**Calculated density, mean nearest-neighbour distance and band gap of crystals that contain zinc**

Using GPAW with PBEsol, the density, mean nearest-neighbour distance and band gap were calculated for 11 crystals that contain zinc, and the results are gathered in the table. The mean atomic mass is included for reference. It follows from the formula and is not an outcome of the calculations.

| crystal | structure | density (g/cm³) | mean atomic mass (u) | mean nearest-neighbour distance (Å) | band gap (eV) |
|---|---|---|---|---|---|
| ZnPt2Sn | F-43m | 14.66 | 144 | 2.764 | 0.00 |
| ZnSe | rock salt | 6.56 | 72 | 2.634 | 0.00 |
| TiZn | R-3m | 6.20 | 57 | 2.734 | 0.00 |
| Zn4TeSe3 | P3m1 | 5.48 | 78 | 2.461 | 0.51 |
| ZnBeCd2Se4 | Pmm2 | 5.44 | 77 | 2.392 | 1.10 |
| MgZnO2 | R-3m | 5.30 | 30 | 2.112 | 2.58 |
| Na2ZnPbO4 | C222_1 | 5.09 | 48 | 2.048 | 0.87 |
| MgZnTe2 | P3m1 | 4.69 | 86 | 2.668 | 1.28 |
| ZnCd2Br4F2 | P4/mmm | 4.42 | 72 | 2.335 | 1.28 |
| ZrZnCu2S4 | I-42m | 4.41 | 51 | 2.308 | 1.05 |
| Na2Zn2SiSe | P4mm | 3.86 | 47 | 2.671 | 0.23 |

The band gap and the mean nearest-neighbour distance tend to run counter to each other, with a larger band gap generally accompanied by a smaller mean nearest-neighbour distance. Not every crystal follows this pattern. Compare MgZnTe2 and Na2ZnPbO4, whose band gap values are 1.28 eV and 0.87 eV, respectively. Although the band gap of MgZnTe2 is larger, its mean nearest-neighbour distance (2.668 Å) is larger than that of Na2ZnPbO4 (2.048 Å).